# Calculated band gaps for crystals of space group R-3m

For 10 crystals of space group R-3m, we compute the band gaps with TASK, using VASP, and collect the results in the table below. The crystal structures come from an earlier relaxation with r2SCAN. The formula of each crystal fixes its mean atomic mass, so this column is not a result of the calculations.

| crystal | band gap (eV) | mean atomic mass (u) |
|---|---|---|
| Li | 0.000 | 7 |
| CdCN2 | 3.495 | 38 |
| BaCoF6 | 1.189 | 39 |
| CdSiN2 | 0.000 | 42 |
| BAs | 0.587 | 43 |
| Zr3Ge3N8 | 2.118 | 43 |
| CdGeN2 | 0.361 | 53 |
| CaHgO2 | 3.292 | 68 |
| RbIrS2 | 1.013 | 85 |
| In | 0.000 | 115 |

For this set of crystals, knowing the mean atomic mass tells us little about the band gap.